# Results for crystals with the Heusler structure: density of states near the Fermi level and lattice parameter a

This table covers 11 crystals with the Heusler structure. For each it gives density of states near the Fermi level and lattice parameter a, as calculated with PBEsol using VASP 6.6.1.

```
crystal  DOS within 0.2 eV of the Fermi level (states/eV per atom)  a (Å)
ScZn2Au                                                       0.31   6.32
ZrZnAg2                                                       0.36   6.50
LiPd2Pb                                                       0.43   6.38
NiAg2Sn                                                       0.50   6.39
HfRu2Sn                                                       0.11   6.37
GaCu2Ir                                                       0.45   5.89
SrCdHg2                                                       0.49   7.38
ScInAu2                                                       0.45   6.69
CaCdAu2                                                       0.38   6.88
Ca2LiAl                                                       0.64   7.53
TiCu2Pt                                                       1.12   5.96
```

The density of states near the Fermi level and the lattice parameter a show no clear relation here. The density of states near the Fermi level ranges from 0.11 states/eV per atom for HfRu2Sn to 1.12 states/eV per atom for TiCu2Pt.